**Minimum direct gaps calculated for crystals that contain lithium**

Using FLEUR with WC, we computed the minimum direct gaps of 9 crystals that contain lithium. The results are listed in the table. All crystals had first been relaxed with PBEsol, and these structures were then used for the calculations. The mean atomic mass in the table was not a result of the calculations but followed directly from the formula of each crystal.

```
crystal      structure  mean atomic mass (u)  minimum direct gap (eV)
Li2O      antifluorite                    10                      5.4
Li2O            rutile                    10                      3.5
LiNbO3            Amm2                    30                      3.3
LiO           P6_3/mmc                    11                      2.2
Li2ZrWO6          P4/m                    38                      2.2
LiZnP     half-Heusler                    34                      1.6
LiCoO2            R-3m                    24                      1.1
KLiBi2O6           R32                    56                      0.3
Li2WPbO6          P4/m                    50                      0.2
```

The minimum direct gap ranged from 0.2 eV for Li2WPbO6 to 5.4 eV for Li2O (antifluorite). Crystals with a higher mean atomic mass tended to have a smaller minimum direct gap. Li2ZrWO6 and LiCoO2 went against this. With 38 u, Li2ZrWO6 had a higher mean atomic mass than LiCoO2, which had 24 u. Even so, the minimum direct gap of Li2ZrWO6, 2.2 eV, was larger than that of LiCoO2, 1.1 eV.